# Calculated density and volume per atom of crystals that contain zirconium

For 12 crystals that contain zirconium, the density and volume per atom given below were calculated with r2SCAN using the unnamed code. The mean atomic mass is determined by the formula and is independent of the calculations.

| crystal | density (g/cm³) | mean atomic mass (u) | volume per atom (Å³) |
|---|---|---|---|
| Zr2CuSb3 (P-4m2) | 7.63 | 101.9 | 22.177 |
| Zr5CuPb3 (P6_3/mcm) | 9.64 | 126.8 | 21.854 |
| Zr2S (P6_3/mmc) | 5.81 | 71.5 | 20.442 |
| Zr3Au4 (R-3) | 12.86 | 151.7 | 19.580 |
| ZrRuSi (Ima2) | 7.70 | 73.5 | 15.838 |
| ZrSi4GeO12 (C222) | 2.75 | 26.0 | 15.682 |
| ZrTi2VSi6Ge2 (C222) | 5.18 | 46.0 | 14.729 |
| Ba4MgZr5O15 (Cmmm) | 5.78 | 50.8 | 14.599 |
| Zr2Hf4C3N3 (Cm) | 11.01 | 81.2 | 12.248 |
| Zr2HfTiO8 (P2/m) | 6.11 | 44.7 | 12.163 |
| Zr2HfN3 (Immm) | 9.37 | 67.2 | 11.905 |
| ZrSiGe2O8 (Pmmm) | 5.46 | 32.7 | 9.946 |

Of all entries, the highest density belongs to Zr3Au4 (12.86 g/cm³) and the lowest density to ZrSi4GeO12 (2.75 g/cm³). Crystals with a higher density generally have a higher mean atomic mass as well. Take Zr2HfTiO8 and Ba4MgZr5O15. The density of Zr2HfTiO8 is higher, 6.11 g/cm³ against 5.78 g/cm³, but its mean atomic mass, 44.7 u, is lower than that of Ba4MgZr5O15, 50.8 u. Ba4MgZr5O15 is less dense than Zr2HfTiO8 despite its heavier atoms. Each atom occupies more space, 14.599 Å³ compared with 12.163 Å³, and this accounts for the difference.